Computed gap between filled and empty levels and maximum atomic spin moment across point defects in crystals that contain tellurium

Below are 10 point defects in crystals that contain tellurium with their gap between filled and empty levels and maximum atomic spin moment. All values were calculated in SIESTA at the PBE level. All crystal structures had first been relaxed with PBEsol.

```
crystal    crystal structure                               defect  gap between filled and empty levels (eV)  max. spin moment of an atom (μB)
Mo2TeSeS2                  –                      12.5% Fe, sheet                                     0.237                             1.292
Hg3Te2Br2              I2_13           Bi-doped, cell of 28 atoms                                     0.082                             0.305
BiSbTe3                    –                      14.3% Si, sheet                                     0.043                             0.176
Bi2Te3                     –  Bi vacancy, sheet, cell of 34 atoms                                     0.000                             0.266
GeBi2Te4                   –  Ge vacancy, sheet, cell of 27 atoms                                     0.000                             0.000
MnBiSbTe4                  –    Si-doped, sheet, cell of 28 atoms                                     0.000                             4.358
CdTe             zinc blende           Sb-doped, cell of 32 atoms                                     0.000                             0.337
MgCdTe2                P-4m2           Bi-doped, cell of 32 atoms                                     0.000                             0.396
Mn2TeSe                 R-3m         Se vacancy, cell of 27 atoms                                     0.000                             4.138
MgTe                wurtzite           Sb-doped, cell of 36 atoms                                     0.000                             0.483
```

The largest maximum atomic spin moment in the table is that of Si-doped MnBiSbTe4 (4.358 μB), the smallest that of the Ge vacancy in GeBi2Te4 (0.000 μB). No clear trend links the maximum atomic spin moment to the gap between filled and empty levels here.